**Formation energy, density and mean nearest-neighbour distance for a set of crystals of space group Cmmm**

The table below lists the formation energy, density and mean nearest-neighbour distance of 7 crystals of space group Cmmm. All values were calculated with r2SCAN in VASP.

```json
[
  {"crystal": "NbAl6Mo", "formation energy (eV/atom)": -0.397, "density (g/cm³)": 4.8, "mean nearest-neighbour distance (Å)": 2.69},
  {"crystal": "LaCu2Pt3", "formation energy (eV/atom)": -0.709, "density (g/cm³)": 13.6, "mean nearest-neighbour distance (Å)": 2.68},
  {"crystal": "BaCuO2", "formation energy (eV/atom)": -1.787, "density (g/cm³)": 6.3, "mean nearest-neighbour distance (Å)": 2.15},
  {"crystal": "Ta3WSe8", "formation energy (eV/atom)": -0.565, "density (g/cm³)": 8.2, "mean nearest-neighbour distance (Å)": 2.52},
  {"crystal": "ScSbO4", "formation energy (eV/atom)": -2.614, "density (g/cm³)": 5.4, "mean nearest-neighbour distance (Å)": 2.00},
  {"crystal": "VRu2WO8", "formation energy (eV/atom)": -1.823, "density (g/cm³)": 7.4, "mean nearest-neighbour distance (Å)": 1.93},
  {"crystal": "HfTi2Pb3Se9", "formation energy (eV/atom)": -0.825, "density (g/cm³)": 6.6, "mean nearest-neighbour distance (Å)": 2.61}
]
```

At -0.397 eV/atom, NbAl6Mo tops the table in formation energy, while ScSbO4 sits at the bottom with -2.614 eV/atom. The mean nearest-neighbour distance mostly follows the formation energy. Crystals whose formation energy is higher generally show a larger mean nearest-neighbour distance. There are exceptions, Ta3WSe8 among them. Its formation energy (-0.565 eV/atom) is higher than that of LaCu2Pt3 (-0.709 eV/atom), while its mean nearest-neighbour distance (2.52 Å) is smaller than that of LaCu2Pt3 (2.68 Å).